# Computed defect formation energy, maximum shift of a host atom and outward shift of the neighbours for point defects in crystals that contain aluminium

Listed here are 13 point defects in crystals that contain aluminium together with their defect formation energy, maximum shift of a host atom and outward shift of the neighbours. All values were obtained from PET-OMat-S calculations carried out in UPET.

| crystal | crystal structure | defect | defect formation energy (eV) | max. shift of a host atom (Å) | mean outward shift of neighbours (Å) |
|---|---|---|---|---|---|
| AlGa3AsN3 | P3m1 | Ga vacancy (next to 3 N), cell of 31 atoms | 0.2 | 2.153 | −0.08 |
| AlGaGeO5 | Pc | Al vacancy (5-fold site), cell of 31 atoms | 12.3 | 0.440 | 0.13 |
| SrAl2 | cubic Laves | Sr vacancy, cell of 23 atoms | 1.3 | 0.259 | −0.02 |
| Al3InN4 | Pm | Al-on-In antisite, cell of 32 atoms | −3.4 | 0.217 | −0.20 |
| AlInCu2O4 | Pnnm | In-on-Al antisite, cell of 32 atoms | 3.8 | 0.214 | 0.18 |
| Al2Ga2InN5 | R3m | In-on-Al antisite (site 2 of 2), cell of 30 atoms | 3.0 | 0.206 | 0.20 |
| Zr2Al | P6_3/mmc | Al-on-Zr antisite (14-fold site), cell of 36 atoms | 0.7 | 0.176 | 0.01 |
| Al4CuRh | I422 | Al vacancy, cell of 23 atoms | 1.4 | 0.172 | −0.01 |
| Al7Cu | C2/m | Al vacancy (site 2 of 4), cell of 31 atoms | 0.5 | 0.136 | −0.04 |
| Al2Cu | antifluorite | Al-on-Cu antisite, cell of 24 atoms | 0.5 | 0.113 | 0.11 |
| Al2CoRu | Heusler | Al-on-Ru antisite, cell of 32 atoms | 1.1 | 0.079 | 0.08 |
| AlGa5As6 | P3m1 | Al-on-As antisite (site 2 of 6), cell of 36 atoms | 2.2 | 0.040 | 0.02 |
| Al2PtRh | P4/mmm | Rh-on-Pt antisite, −2.25% biaxial strain in the (001) plane, cell of 32 atoms | −0.2 | 0.026 | −0.02 |

As a rule, though with some exceptions, the defect formation energy is higher for crystals whose outward shift of the neighbours is larger. Against this tendency, the defect formation energy of the Al-on-Cu antisite in Al2Cu is lower than that of the Al vacancy in Al4CuRh, 0.5 eV as opposed to 1.4 eV, even though the Al-on-Cu antisite in Al2Cu has the larger outward shift of the neighbours of the two (0.11 Å as opposed to −0.01 Å). In the case of the In-on-Al antisite in Al2Ga2InN5 and the Al vacancy in AlGaGeO5, too, the expected relation does not hold. The outward shift of the neighbours of the In-on-Al antisite in Al2Ga2InN5 is larger (0.20 Å versus 0.13 Å for the Al vacancy in AlGaGeO5), but the defect formation energy of the In-on-Al antisite in Al2Ga2InN5 is lower (3.0 eV versus 12.3 eV). Each defect is neutral, and its energy is taken relative to the pure elements with which atoms are exchanged.